### Crystals of space group R-3m: calculated densities of states near the Fermi level

Below we give the densities of states near the Fermi level for 11 crystals of space group R-3m, as calculated with WC in FLEUR. We relax all crystal structures with PBEsol before these calculations. The mean atomic mass column reflects the composition only and is not a result of the calculations.

```
crystal     DOS within 0.2 eV of the Fermi level (states/eV per atom)  mean atomic mass (u)
CoMo                                                             1.19                  77.4
CoNiRu2Ge4                                                       0.79                  76.3
ZrWN2                                                            0.46                  75.8
CoRu                                                             1.38                  80.0
NbInS4                                                           0.47                  56.0
HfVO4                                                            0.49                  48.9
TiWN2                                                            0.52                  64.9
Nb2V2WC5                                                         0.51                  53.2
Zr5C2N3                                                          0.24                  52.2
Cu5Ir                                                            0.63                  85.0
AlNi                                                             0.39                  42.8
```

- The highest density of states near the Fermi level belongs to CoRu (1.38 states/eV per atom) and the lowest density of states near the Fermi level to Zr5C2N3 (0.24 states/eV per atom).
- A higher mean atomic mass mostly goes with a higher density of states near the Fermi level in this set.
- Compared with Nb2V2WC5, ZrWN2 has a higher mean atomic mass (75.8 u against 53.2 u), yet a lower density of states near the Fermi level (0.46 states/eV per atom against 0.51 states/eV per atom), contrary to the trend.